Calculations with HSE06@PBE in GPAW 26.7.0 were performed for 8 crystals with the rock-salt structure, and the resulting minimum direct gaps are collected in the table below. All calculations were performed on structures previously relaxed with PBE. Unlike the other columns, the mean atomic mass was not calculated but derived from the formula.

| crystal | minimum direct gap (eV) | mean atomic mass (u) |
|---|---|---|
| KF | 8.09 | 29.05 |
| KBr | 5.41 | 59.50 |
| CaSe | 4.17 | 59.52 |
| SrS | 4.08 | 59.84 |
| CaTe | 3.65 | 83.84 |
| SrTe | 3.33 | 107.61 |
| TlF | 3.28 | 111.69 |
| CdS | 2.49 | 72.23 |

The smallest minimum direct gap is obtained for CdS, with 2.49 eV, and the largest for KF, with 8.09 eV. For most entries, a higher mean atomic mass is accompanied by a smaller minimum direct gap. An exception is found in SrTe and CdS: SrTe has the higher mean atomic mass of the two (107.61 u against 72.23 u), yet its minimum direct gap is larger than that of CdS (3.33 eV against 2.49 eV).